# Crystals that contain indium and their formation energy and volume per atom

This table holds calculated values for 13 crystals that contain indium. It gives their formation energy and volume per atom. PBEsol in GPAW 26.7.0 was used.

| crystal | structure | formation energy (eV/atom) | volume per atom (Å³) |
|---|---|---|---|
| Sc5InN6 | C2/m | -1.6850 | 11.366 |
| BaInPt | P-6m2 | -0.5912 | 28.674 |
| ScIn3N4 | P3m1 | -0.4390 | 15.064 |
| SrLiIn3P4 | P-43m | -0.4015 | 25.805 |
| Al5InAs6 | Cm | -0.3908 | 23.710 |
| AlGa3In2As6 | P31m | -0.2730 | 24.581 |
| TiIn | P4/mmm | -0.2392 | 18.329 |
| In3As2P | C222_1 | -0.2079 | 27.108 |
| In2NiAu | P2/m | -0.1990 | 19.344 |
| In2Ni2Au | P3m1 | -0.1816 | 16.592 |
| InAgPt6 | P4/mmm | -0.1626 | 15.617 |
| Cr4GaInC2 | P-6m2 | -0.1072 | 11.488 |
| Ga3In5 | Pmmm | 0.0253 | 22.496 |

No clear tendency connects the volume per atom with the formation energy in these crystals. The volume per atom is largest for BaInPt (28.674 Å³) and smallest for Sc5InN6 (11.366 Å³).